This step of the workflow collects the Fermi velocity, longitudinal speed of sound and Debye temperature of 8 crystals of three elements, each calculated with PBE using VASP.

| crystal | structure | mean Fermi velocity (×10⁵ m/s) | longitudinal speed of sound (km/s) | elastic Debye temperature (K) |
|---|---|---|---|---|
| TiTaC2 | P4/mmm | 6.8 | 7.71 | 702.60 |
| CaLiMg2 | P4/mmm | 5.4 | 5.58 | 371.13 |
| TaNbB2 | P4/mmm | 5.4 | 6.77 | 574.16 |
| AlNiCu2 | P3m1 | 5.0 | 5.39 | 397.17 |
| TaNi2Si | P4mm | 3.5 | 4.87 | 279.33 |
| Co2PdPt | Pmmm | 2.9 | 4.98 | 377.58 |
| CaCuO2 | P4/mmm | 6.6 | 6.60 | 527.88 |
| ZnAlAu | half-Heusler | 11.8 | 3.61 | 168.68 |

As a general tendency, the Debye temperature and the longitudinal speed of sound rise together: crystals whose Debye temperature is higher usually have a higher longitudinal speed of sound. CaLiMg2 and AlNiCu2 are one counterexample. The Debye temperature of AlNiCu2 (397.17 K) is higher than that of CaLiMg2 (371.13 K), but the longitudinal speed of sound of AlNiCu2 (5.39 km/s) is lower than that of CaLiMg2 (5.58 km/s). The Debye temperature ranges from 168.68 K for ZnAlAu to 702.60 K for TiTaC2.